Density and volume per atom for a set of crystals of space group R3m

Listed here are 16 crystals of space group R3m together with their density and volume per atom. The calculations used PBEsol as implemented in the unnamed code. The column of mean atomic mass is taken from the formulas alone.

```
crystal    mean atomic mass (u)  density (g/cm³)  volume per atom (Å³)
Si6GeC                     31.6            2.916                18.019
Al2CO                      20.5            2.987                11.393
Sn3CO8                     41.3            3.038                22.601
MoSi7C8                    24.3            3.799                10.617
ZnGaAsS                    60.5            4.781                21.021
LaB3C3                     29.6            5.021                 9.797
GaCdAsS                    72.3            5.094                23.561
K2Ga3Cd3                   78.1            5.516                23.502
ZrHfAl4C5                  39.8            5.602                11.795
GeSnC3                     45.5            6.068                12.444
GaInN2                     53.1            6.586                13.399
ZnHgTeS                   106.4            6.670                26.489
Tl3AsSe3                  132.1            7.886                27.825
CoNi2Cu2                   60.7            9.407                10.712
Ni3Ag4Ir                  100.0           11.844                14.016
Ta2Mo2C3                   84.3           12.069                11.593
```

As a rule, the entries with a higher mean atomic mass are also those with a larger volume per atom. Compare Ta2Mo2C3 with Sn3CO8. Ta2Mo2C3 has the higher mean atomic mass, 84.3 u against 41.3 u, and still its volume per atom of 11.593 Å³ is smaller than the 22.601 Å³ of Sn3CO8. The 3 crystals that contain arsenic have a mean volume per atom of 24.136 Å³, the others one of 15.106 Å³.